Gallium-doped crystals: distance to the site's neighbours and change in volume per atom

This data set contains 16 gallium-doped crystals. For each, UPET with PET-OMat-S provides the calculated distance to the site's neighbours and change in volume per atom.

```
crystal    crystal structure                      defect  mean distance to neighbours (Å)  change in volume (%)
Co                       fcc  Ga-doped, cell of 27 atoms                             2.54                  0.86
AlAgS2                 I-42d  Ga-doped, cell of 32 atoms                             2.31                  0.26
GeO2                I4_1/amd  Ga-doped, cell of 30 atoms                             1.97                  1.10
ZnCdO2                   R3m  Ga-doped, cell of 28 atoms                             1.90                 −2.12
LiNbO3                   R3c  Ga-doped, cell of 40 atoms                             2.04                  0.01
In6PN5                    Cm  Ga-doped, cell of 36 atoms                             2.11                 −1.50
Al2Fe                 I4/mmm  Ga-doped, cell of 27 atoms                             2.74                  0.16
Zn2Sn3O8              P6_3mc  Ga-doped, cell of 26 atoms                             1.97                  0.42
Si                   diamond  Ga-doped, cell of 54 atoms                             2.39                  0.48
SiGe                    C2/c  Ga-doped, cell of 32 atoms                             2.43                  0.64
CeIr2Si2              P4/nmm  Ga-doped, cell of 30 atoms                             2.53                  0.88
Ti4HgPbC2              P-6m2  Ga-doped, cell of 32 atoms                             3.07                 −1.77
CaSi2                   R-3m  Ga-doped, cell of 24 atoms                             2.42                  0.62
LaMn2Si2              I4/mmm  Ga-doped, cell of 25 atoms                             2.48                  1.04
Mg4ZnO5                 R-3m  Ga-doped, cell of 40 atoms                             2.17                  1.22
CdTe                  P3_121  Ga-doped, cell of 24 atoms                             2.79                 −0.54
```

We see no clear link between the change in volume per atom and the distance to the site's neighbours across this table.